**Longitudinal speed of sound and elastic constant C33 of crystals of space group P6_3/mmc**

Below are the longitudinal speed of sound and elastic constant C33 of 6 crystals of space group P6_3/mmc. The values come from PET-MAD-S 1.6 calculations done in UPET 0.3.1, not from measurement.

```json
[
  {"crystal": "InCuO2", "longitudinal speed of sound (km/s)": 5.348, "C33 (GPa)": 332.3},
  {"crystal": "Zr4SiC3", "longitudinal speed of sound (km/s)": 7.197, "C33 (GPa)": 250.5},
  {"crystal": "Hf4SiC3", "longitudinal speed of sound (km/s)": 5.489, "C33 (GPa)": 287.7},
  {"crystal": "Ti4SiC3", "longitudinal speed of sound (km/s)": 9.012, "C33 (GPa)": 345.6},
  {"crystal": "NaCuSi", "longitudinal speed of sound (km/s)": 4.646, "C33 (GPa)": 39.4},
  {"crystal": "V4SiC3", "longitudinal speed of sound (km/s)": 8.691, "C33 (GPa)": 415.5}
]
```

The longitudinal speed of sound and the elastic constant C33 broadly follow each other in this table: where one is higher, the other is mostly higher. An example that does not fit is Zr4SiC3, whose longitudinal speed of sound (7.197 km/s) is higher than that of InCuO2 (5.348 km/s), although its elastic constant C33 (250.5 GPa) is lower than that of InCuO2 (332.3 GPa).

The series Ti4SiC3 9.012 km/s, Zr4SiC3 7.197 km/s, Hf4SiC3 5.489 km/s replaces one element by the next heavier member of its group, and the longitudinal speed of sound drops each time. Ti4SiC3 has the highest longitudinal speed of sound in the table, 9.012 km/s, and NaCuSi the lowest, 4.646 km/s.